For 17 crystals of four elements, density of states near the Fermi level and formation energy were calculated with PBE, using VASP. The results are collected below. The mean atomic masses were not computed but derived from the formulas. Not every crystal here is known to exist outside calculations, and this kind of calculation does not show which ones can be made.

| crystal | mean atomic mass (u) | DOS within 0.2 eV of the Fermi level (states/eV per atom) | formation energy (eV/atom) |
|---|---|---|---|
| MnCu2SnS4 (I-42m) | 53.6 | 0.116 | -0.41 |
| Si3Ge3Pb2C2 (R3m) | 74.1 | 0.210 | 0.50 |
| AlIn3Sb3N (Pmm2) | 93.8 | 0.211 | 0.12 |
| NbSn2SbO6 (P4/mmm) | 54.8 | 0.222 | -1.46 |
| BaCaCu2Se4 (P4/mmm) | 77.5 | 0.310 | -0.95 |
| ZnGaHgP2 (P2/m) | 79.5 | 0.351 | 0.11 |
| BaPd2SbP (P4mm) | 100.6 | 0.361 | -0.73 |
| InCuAu2Sb (P3m1) | 138.8 | 0.366 | -0.03 |
| InAgSO (P3m1) | 67.7 | 0.413 | -0.51 |
| CrWMo2N4 (P-3m1) | 60.5 | 0.490 | -0.37 |
| HfNb3Mo2C3 (P3m1) | 76.1 | 0.507 | -0.45 |
| HfTiMo2Si4 (Pmm2) | 66.3 | 0.512 | -0.34 |
| ZrSi2SnC2 (Imm2) | 48.4 | 0.519 | 0.16 |
| TiPt3Si3Ge (Pm) | 98.7 | 0.555 | -0.58 |
| SrCaRe2Bi4 (P4mm) | 167.0 | 0.758 | 0.10 |
| MnCoNiSn (F-43m) | 72.8 | 0.846 | -0.11 |
| La2VMnO6 (Fm-3m) | 48.0 | 0.870 | -2.69 |

Formation energy and density of states near the Fermi level do not appear to be linked in any clear way here. The density of states near the Fermi level ranges from 0.116 states/eV per atom for MnCu2SnS4 to 0.870 states/eV per atom for La2VMnO6.